Below are the shear modulus, formation energy and density of 14 crystals of space group Cm that contain nitrogen. None of these numbers comes from experiment. They were all calculated in MACE at the MACE-MPA-0 level.

| crystal | shear modulus (GPa) | formation energy (eV/atom) | density (g/cm³) |
|---|---|---|---|
| Ta3Nb3CN5 | 168.3 | −0.99 | 11.48 |
| TaNb3N4 | 156.6 | −0.99 | 9.75 |
| HfTi2Nb3C3N3 | 150.6 | −1.13 | 8.03 |
| Ta2W3N5 | 141.2 | −0.57 | 15.87 |
| ZrNb2WN4 | 118.6 | −0.88 | 9.64 |
| Sc3AlGaN5 | 114.1 | −1.37 | 4.74 |
| Sc3AlIn3N7 | 107.1 | −0.83 | 6.11 |
| ZrNb2CrN4 | 104.0 | −0.88 | 7.33 |
| YAl3Ga2N6 | 83.8 | −1.14 | 4.52 |
| Zr2HfSi2GeN8 | 72.2 | −0.92 | 5.95 |
| Zr2Nb3Si2N3 | 56.9 | −0.89 | 6.77 |
| Ga5AsP2N2 | 34.8 | −0.25 | 4.90 |
| Ga3SbPN | 29.8 | −0.15 | 5.29 |
| Ga6P5N | 28.3 | −0.21 | 4.31 |

Now compare density and shear modulus. Crystals with a higher density mostly have a higher shear modulus as well. This is a tendency, not a strict rule. Not every pair follows the trend. For Zr2Nb3Si2N3 the density is 6.77 g/cm³ and the shear modulus is 56.9 GPa. For Sc3AlGaN5 they are 4.74 g/cm³ and 114.1 GPa. So Zr2Nb3Si2N3 has the higher density, but its shear modulus is lower.